### Table of density and maximum atomic spin moment for crystals that contain titanium

The table lists the density and maximum atomic spin moment of 6 crystals that contain titanium, which we calculate with r2SCAN in VASP.

| crystal | structure | density (g/cm³) | max. spin moment of an atom (μB) |
|---|---|---|---|
| Hf3Ti3Cr2N8 | Immm | 9.0 | 2.88 |
| TiTaO4 | I4_1md | 7.1 | 0.80 |
| TiNbV2O8 | P2/m | 4.9 | 1.44 |
| HfTi2NbO8 | Imm2 | 6.0 | 0.35 |
| HfTi2MoO8 | Imm2 | 6.2 | 1.56 |
| TiF2 | fluorite | 4.2 | 1.72 |

Sorting by maximum atomic spin moment leaves the density without a clear pattern. The mean density comes to 7.1 g/cm³ for the 3 crystals that contain hafnium and to 5.4 g/cm³ for the others.